The transverse speed of sound, mean nearest-neighbour distance and elastic constant C12 of crystals of space group P4/nmm

This table gathers the transverse speed of sound, mean nearest-neighbour distance and elastic constant C12 of 10 crystals of space group P4/nmm, all computed at the PBEsol level with VASP 6.6.1.

```
crystal      transverse speed of sound (km/s)  mean nearest-neighbour distance (Å)  C12 (GPa)
NbWC                                     3.58                               2.0930        190
BaLiTeF                                  2.11                               2.7047         19
LaAgPb2                                  1.59                               3.1311         46
TaNb                                     2.01                               2.8309        159
SrZnNF                                   2.29                               2.2732         55
KLiTe                                    1.96                               3.0582          8
CsCdSb                                   1.35                               3.2166          9
ThTeO                                    2.52                               2.6957         81
Na2InH4ClO4                              2.13                               1.4102         25
HfTiC2                                   4.47                               2.1597        154
```

Read row by row, the table suggests that the elastic constant C12 mostly follows the transverse speed of sound upward. The trend fails for SrZnNF against TaNb: SrZnNF leads in transverse speed of sound (2.29 km/s against 2.01 km/s), but its elastic constant C12 is lower (55 GPa against 159 GPa). Of all the entries, NbWC shows the highest elastic constant C12 and KLiTe the lowest: 190 GPa against 8 GPa.